**Table of maximum atomic spin moment and band gap on the k-point mesh for crystals that contain nickel**

VASP calculations with PBE+U gave the maximum atomic spin moment and band gap on the k-point mesh of the 13 crystals that contain nickel tabulated below. A gap below 0.1 eV counts as zero.

```
crystal            max. spin moment of an atom (μB)  gap on the k-point mesh (eV)
MgNi2F8 (I422)                                  1.1                          1.49
Li3VNi3O8 (R-3m)                                1.6                          0.00
Ni3BiF12 (Im-3m)                                1.7                          0.00
Li3Ni2SbO6 (C2/m)                               1.8                          2.83
Ta2NiPb3O9 (Cm)                                 1.8                          2.80
K2NiSe2O6 (R-3m)                                1.8                          4.20
CdNiAgF6 (P-31c)                                1.8                          0.00
LiNiGe2O6 (C222)                                2.1                          1.71
Li3Mn4NiO8 (C2/m)                               4.4                          0.00
FeNiF5 (C2/c)                                   4.4                          3.59
Ba4MnNiO6 (Cc)                                  4.4                          2.29
Mn4FeNiO8 (P1)                                  4.5                          0.21
Gd2Co15Ni2 (R-3m)                               7.0                          0.00
```

The band gap on the k-point mesh and the maximum atomic spin moment show no clear relation in this table. Gd2Co15Ni2 has the largest maximum atomic spin moment in the table (7.0 μB), MgNi2F8 the smallest maximum atomic spin moment (1.1 μB). The maximum atomic spin moment averages 4.4 μB among the 3 crystals that contain manganese and 2.5 μB among the others.